# Crystals of space group R3m and their calculated elastic constant C11, maximum zone-centre phonon frequency without LO shift and elastic constant C12

Calculated elastic constant C11, maximum zone-centre phonon frequency without LO shift and elastic constant C12 for 10 crystals of space group R3m are given in the table. The calculations used SevenNet-l3i5+D3(BJ) as implemented in SevenNet 0.13.0.

| crystal | C11 (GPa) | max. phonon at Γ, no LO shift (cm⁻¹) | C12 (GPa) |
|---|---|---|---|
| TiSi4C5 | 339 | 846 | 115.1 |
| ZnSiN2 | 338 | 1046 | 133.9 |
| Al2CS | 238 | 731 | 102.6 |
| Al5As3P2 | 143 | 440 | 64.7 |
| Zn4CdS5 | 111 | 338 | 53.9 |
| GaInS2 | 79 | 312 | 37.3 |
| Mg4Cd3Se3S4 | 77 | 368 | 44.5 |
| Zn4CdTe5 | 75 | 186 | 36.1 |
| GaInSe2 | 68 | 258 | 33.7 |
| Mg2PI | 64 | 438 | 38.4 |

The elastic constant C12 and the elastic constant C11 broadly rise together. Crystals with a higher elastic constant C12 mostly also have a higher elastic constant C11. This does not hold for Mg2PI and Zn4CdTe5. Although the elastic constant C12 of Mg2PI is higher (38.4 GPa compared with 36.1 GPa), its elastic constant C11 is lower (64 GPa compared with 75 GPa). At the upper end of the elastic constant C11 values is TiSi4C5 with 339 GPa. At the lower end is Mg2PI with 64 GPa.